### Crystals of space group P-4m2: band gap and mean nearest-neighbour distance

Each row of the table is one of 7 crystals of space group P-4m2. The columns hold band gap and mean nearest-neighbour distance. These were obtained from calculations with WC in Quantum ESPRESSO 7.5.

| crystal | band gap (eV) | mean nearest-neighbour distance (Å) |
|---|---|---|
| AlGaBi2 | 0.0 | 2.7437 |
| AlInP2 | 1.5 | 2.4203 |
| GaAlN2 | 2.7 | 1.9107 |
| ZrHfSe4 | 0.2 | 2.6668 |
| In2SbP | 0.0 | 2.6412 |
| ZrHfS4 | 0.7 | 2.5309 |
| GaInN2 | 0.2 | 2.0163 |

Crystals with a larger band gap mostly have a smaller mean nearest-neighbour distance. The tendency does not hold for every pair. For ZrHfS4, the band gap is larger than for GaInN2 (0.7 eV and 0.2 eV), but the mean nearest-neighbour distance is larger (2.5309 Å and 2.0163 Å). The mean band gap is 1.4 eV for the 3 crystals that contain aluminium and 0.3 eV for all others.